Below are 6 films that contain phosphorus. Their density of states near the Fermi level and work function come from calculations with rev-vdW-DF2 in VASP. The crystal structures were relaxed with PBE before these calculations.

| crystal | crystal structure | film | DOS within 0.2 eV of the Fermi level (states/eV per atom) | work function (eV) |
|---|---|---|---|---|
| Ir2P(111) | antifluorite | 9.7 Å | 0.341 | 5.28 |
| CoWP(100) | Pnma | 11.6 Å | 0.785 | 5.17 |
| AlIn2SbP2(100) | I4mm | 7.4 Å | 0.340 | 5.07 |
| WP2(100) | C2/m | 11.2 Å | 0.476 | 4.90 |
| TaNbAsP(010) | Imm2 | 6.8 Å | 0.596 | 4.89 |
| In2SbP(11-20) | R-3m | 8.0 Å | 0.467 | 4.35 |

The density of states near the Fermi level does not tell us much about the work function in this table. There is no clear pattern. The largest work function belongs to Ir2P(111), with 5.28 eV. The smallest work function belongs to In2SbP(11-20), with 4.35 eV.